**Calculated outward shift of the neighbours, maximum shift of a host atom and defect formation energy of tin vacancies**

Calculations with PBEsol in GPAW 26.7.0 gave the outward shift of the neighbours, maximum shift of a host atom and defect formation energy of 8 tin vacancies, which are collected in the table below.

```json
[
  {"crystal": "Ge7Sn", "crystal structure": "P3m1", "defect": "Sn vacancy, cell of 31 atoms", "mean outward shift of neighbours (Å)": -0.5, "max. shift of a host atom (Å)": 0.637, "defect formation energy (eV)": 2.070},
  {"crystal": "Ge3SnTe4", "crystal structure": "Cm", "defect": "Sn vacancy, cell of 31 atoms", "mean outward shift of neighbours (Å)": 0.0, "max. shift of a host atom (Å)": 0.356, "defect formation energy (eV)": 0.764},
  {"crystal": "Si5Sn3", "crystal structure": "Cmm2", "defect": "Sn vacancy (next to 3 Si and 1 Sn), cell of 31 atoms", "mean outward shift of neighbours (Å)": -0.4, "max. shift of a host atom (Å)": 0.748, "defect formation energy (eV)": 2.168},
  {"crystal": "SnPbO3", "crystal structure": "cubic perovskite", "defect": "Sn vacancy, cell of 39 atoms", "mean outward shift of neighbours (Å)": 0.0, "max. shift of a host atom (Å)": 0.440, "defect formation energy (eV)": 9.917},
  {"crystal": "Si5Ge7Sn2", "crystal structure": "Imm2", "defect": "Sn vacancy, cell of 27 atoms", "mean outward shift of neighbours (Å)": -0.6, "max. shift of a host atom (Å)": 0.765, "defect formation energy (eV)": 2.088},
  {"crystal": "CuPtSn2", "crystal structure": "P-6m2", "defect": "Sn vacancy (next to 6 Pt), cell of 31 atoms", "mean outward shift of neighbours (Å)": 0.0, "max. shift of a host atom (Å)": 0.074, "defect formation energy (eV)": 2.894},
  {"crystal": "FeRu2Sn", "crystal structure": "Heusler", "defect": "Sn vacancy, cell of 31 atoms", "mean outward shift of neighbours (Å)": -0.2, "max. shift of a host atom (Å)": 0.169, "defect formation energy (eV)": 3.661},
  {"crystal": "Si3Ge2Sn", "crystal structure": "P3m1", "defect": "Sn vacancy, +1% biaxial strain in the (0001) plane, cell of 23 atoms", "mean outward shift of neighbours (Å)": -0.8, "max. shift of a host atom (Å)": 2.718, "defect formation energy (eV)": 1.849}
]
```

Crystals with a larger outward shift of the neighbours tended to have a smaller maximum shift of a host atom. This tendency did not hold for the Sn vacancy in SnPbO3 and the Sn vacancy in FeRu2Sn. Although the Sn vacancy in SnPbO3 had the larger outward shift of the neighbours (0.0 Å against -0.2 Å), its maximum shift of a host atom of 0.440 Å was larger than the 0.169 Å of the Sn vacancy in FeRu2Sn. A mean outward shift of the neighbours of -0.6 Å was found for the 3 crystals that contain silicon, against -0.1 Å for the rest.